Tabulated effective electron mass, mean nearest-neighbour distance and density of crystals that contain oxygen

Calculations with r2SCAN, carried out in the unnamed code, provide the effective electron mass, mean nearest-neighbour distance and density of the 9 crystals that contain oxygen listed below.

```
crystal           structure  electron mass (mₑ)  mean nearest-neighbour distance (Å)  density (g/cm³)
AlGaAg2O4             P-3m1                0.60                                1.994             6.80
LuAlO3     cubic perovskite                0.46                                1.979             8.50
Cu2Ag2SO               Cmm2                0.64                                1.965             5.88
VGaO4                  Cmmm                0.82                                1.874             5.21
AgAuRe2O8               I-4                0.91                                1.864             7.97
ZrHfGe2O8               I-4                1.04                                1.832             7.22
GaI3O9                 P6_3                0.83                                1.827             5.15
ZrGeO4             I4_1/amd                0.66                                1.807             5.35
SiC3O8                   C2                3.26                                1.385             3.09
```

As a rule, though not without exceptions, the crystals with the larger mean nearest-neighbour distance are those with the smaller effective electron mass. The tendency is not followed by AgAuRe2O8 and ZrGeO4. Here AgAuRe2O8 has the larger mean nearest-neighbour distance, 1.864 Å compared with 1.807 Å, while its effective electron mass of 0.91 mₑ is larger than the value of 0.66 mₑ for ZrGeO4. The largest effective electron mass in the table belongs to SiC3O8 (3.26 mₑ). The smallest belongs to LuAlO3 (0.46 mₑ).